The table below collects the volume per atom, density of states near the Fermi level, Fermi velocity and density of 7 crystals of three elements, all of which were calculated with PBE in VASP.

\begin{tabular}{lrrrr}
\hline
crystal & volume per atom (Å³) & DOS within 0.2 eV of the Fermi level (states/eV per atom) & mean Fermi velocity (×10⁵ m/s) & density (g/cm³) \\
\hline
HgPtO2 (R-3m) & 15.51 & 0.873 & 3.5 & 11.450 \\
YbPdBi (half-Heusler) & 25.62 & 0.759 & 4.3 & 10.553 \\
NiRuGe2 (P4/mmm) & 13.56 & 0.559 & 3.9 & 9.341 \\
NbGe2Sn (Pmm2) & 25.19 & 0.395 & 3.5 & 5.882 \\
Li2AlAg (Heusler) & 15.40 & 0.311 & 10.3 & 4.010 \\
TlCdAg2 (Pmm2) & 21.42 & 0.305 & 10.0 & 10.320 \\
ZrTiGe2 (P4/mmm) & 19.20 & 0.297 & 3.4 & 6.147 \\
\hline
\end{tabular}

The largest volume per atom in the table is found for YbPdBi, namely 25.62 Å³, and the smallest for NiRuGe2, namely 13.56 Å³. In this table, the density and the volume per atom do not appear to be related in any clear way. If the mean atomic mass is expressed in u and the volume per atom in Å³, their ratio multiplied by 1.6605 gives the density of the crystal in g/cm³.